# Notes on volume per atom and formation energy in crystals of three elements

Table of volume per atom and formation energy, calculated with PET-MAD-S 1.6 in UPET, covering 11 crystals of three elements.

```
crystal	volume per atom (Å³)	formation energy (eV/atom)
Ca3MgF8 (Pm-3m)	12.58	-4.09
Si5GeN8 (Cc)	10.71	-1.12
ScInN2 (Pna2_1)	14.99	-1.02
VMoN2 (P3m1)	9.31	-0.92
Li2GaPt (F-43m)	13.58	-0.70
MgHgTe2 (Imma)	27.70	-0.50
Ti3TaSi4 (Pmmm)	14.76	-0.45
TiAl6Mo (P4/mmm)	15.13	-0.39
Cu2GeS3 (Cm)	18.49	-0.34
AgSbSe2 (R-3m)	23.91	-0.21
SiGe2Sn (R3m)	25.01	0.08
```

Of all entries, MgHgTe2 shows the largest volume per atom (27.70 Å³) and VMoN2 the smallest (9.31 Å³). The volume per atom broadly follows the formation energy: a higher formation energy usually comes with a larger volume per atom. Compare Cu2GeS3 with MgHgTe2: Cu2GeS3 has the higher formation energy (-0.34 eV/atom against -0.50 eV/atom) but the smaller volume per atom (18.49 Å³ against 27.70 Å³). Mean volume per atom: 11.67 Å³ for the 3 crystals that contain nitrogen, 18.89 Å³ for the rest.